### Calculated mean nearest-neighbour distance, density and formation energy of crystals of two elements

What follows is a table of mean nearest-neighbour distance, density and formation energy for 9 crystals of two elements, computed with Quantum ESPRESSO at the WC level. The mean atomic mass listed here follows from the formula and is therefore independent of the calculations.

```
crystal	mean atomic mass (u)	mean nearest-neighbour distance (Å)	density (g/cm³)	formation energy (eV/atom)
NbN (wurtzite)	53.5	1.97	6.860	-0.90
ZrC (rock salt)	51.6	2.34	6.701	-0.95
Si5Sn (P3m1)	43.2	2.39	3.215	0.10
AlMo2 (fluorite)	73.0	2.56	7.040	0.90
Ga2Pt (antifluorite)	111.5	2.57	10.671	-0.58
LaN (rock salt)	76.5	2.63	6.981	-1.40
SrSi2 (P4_132)	47.9	2.67	3.475	-0.42
In2Au (antifluorite)	142.2	2.84	10.076	-0.25
LaAu2 (P6/mmm)	177.6	2.91	12.599	-0.78
```

Of all entries, AlMo2 has the highest formation energy, at 0.90 eV/atom, while LaN has the lowest formation energy, at -1.40 eV/atom. The formation energies do not follow the mean atomic masses in any clear way across this set.